# Calculated volume per atom and band gap of crystals of space group R-3

This exercise uses 12 crystals of space group R-3. Their volume per atom and band gap come from calculations with r2SCAN in GPAW.

<table>
<tr><th>crystal</th><th>volume per atom (Å³)</th><th>band gap (eV)</th></tr>
<tr><td>CuSnO3</td><td>11.27</td><td>0.00</td></tr>
<tr><td>CdHgC2S6</td><td>20.55</td><td>0.49</td></tr>
<tr><td>Li3SbS3</td><td>21.24</td><td>2.33</td></tr>
<tr><td>AlInO3</td><td>10.54</td><td>3.32</td></tr>
<tr><td>ScInO3</td><td>12.21</td><td>3.91</td></tr>
<tr><td>LiBiF6</td><td>13.31</td><td>3.91</td></tr>
<tr><td>ZnSiO3</td><td>9.02</td><td>4.70</td></tr>
<tr><td>NaTaO3</td><td>12.88</td><td>5.22</td></tr>
<tr><td>LiAsF6</td><td>11.59</td><td>6.44</td></tr>
<tr><td>LiSbF6</td><td>12.65</td><td>6.47</td></tr>
<tr><td>BaSnF6</td><td>14.67</td><td>6.47</td></tr>
<tr><td>LiPF6</td><td>10.72</td><td>9.05</td></tr>
</table>

Is the volume per atom related to the band gap here? The table shows no clear link.